Each row of the table is one of 10 crystals that contain sulfur. The columns hold density, formation energy, volume per atom and minimum direct gap. These were obtained from calculations with rev-vdW-DF2 in CP2K.

| crystal | structure | density (g/cm³) | formation energy (eV/atom) | volume per atom (Å³) | minimum direct gap (eV) |
|---|---|---|---|---|---|
| Pb2SeS | P4/nmm | 7.50 | -0.650 | 29.1 | 0.38 |
| GeSnSeS | P2_1/m | 4.98 | -0.453 | 25.2 | 1.04 |
| W2Te3S | Cm | 8.68 | -0.201 | 25.0 | 0.93 |
| Rb2Pd3S4 | Fddd | 4.64 | -0.813 | 24.6 | 1.24 |
| Zn2Cd2SeS3 | P3m1 | 4.62 | -0.753 | 23.8 | 0.93 |
| ZrHf2S6 | P-3m1 | 5.45 | -1.807 | 21.7 | 1.49 |
| Hf2SeSF4 | P4/mmm | 5.40 | -2.799 | 20.9 | 1.11 |
| W2TeS3 | Imm2 | 8.03 | -0.743 | 20.4 | 0.58 |
| HfS3 | P2_1/m | 5.67 | -1.458 | 20.1 | 1.32 |
| RuS2 | Pa-3 | 6.10 | -0.794 | 15.0 | 0.73 |

Of all crystals in the table, W2Te3S has the highest formation energy, with -0.201 eV/atom. Hf2SeSF4 has the lowest, with -2.799 eV/atom. As a rule, the minimum direct gap is smaller in crystals whose formation energy is higher.

The tendency does not hold for every pair. For GeSnSeS, the formation energy is higher than for RuS2 (-0.453 eV/atom and -0.794 eV/atom), but the minimum direct gap is larger (1.04 eV and 0.73 eV). Another exception is W2Te3S compared with W2TeS3. W2Te3S has the higher formation energy, at -0.201 eV/atom against -0.743 eV/atom. Its minimum direct gap is nonetheless larger, at 0.93 eV against 0.58 eV.